For 12 crystals of three elements we compute the band gaps with PBE+D3, using VASP 6.6.1, and collect the results in the table below. Before these calculations, we relax the crystal structures with PBE. Unlike the other columns, the mean atomic mass requires no calculation, since the formula determines it.

| crystal | structure | band gap (eV) | mean atomic mass (u) |
|---|---|---|---|
| Al2SbAs | R3m | 0.375 | 63 |
| BaPSe3 | P2_1/c | 2.119 | 81 |
| Al2BiAs | P3m1 | 0.000 | 84 |
| MgZnO2 | R3m | 1.627 | 30 |
| Ga5AsP4 | I-4m2 | 1.251 | 55 |
| SiCO4 | C222_1 | 6.373 | 17 |
| Si2PbC3 | Imm2 | 0.796 | 50 |
| InTlP2 | R3m | 0.000 | 95 |
| AlGa2P3 | Imm2 | 1.681 | 43 |
| Zn2Ga2Au | Ccc2 | 0.000 | 93 |
| SiGeO4 | P2_1/c | 2.673 | 27 |
| RbSnI3 | cubic perovskite | 0.424 | 117 |

A mean band gap of 3.558 eV characterizes the 3 crystals that contain oxygen, compared with 0.738 eV for the others. The table shows a general tendency for the mean atomic mass to drop as the band gap grows. Compare BaPSe3 with Si2PbC3. The band gap of BaPSe3 is larger (2.119 eV against 0.796 eV), while its mean atomic mass is higher (81 u against 50 u).

With PBE+D3, calculated band gaps typically fall below the measured values.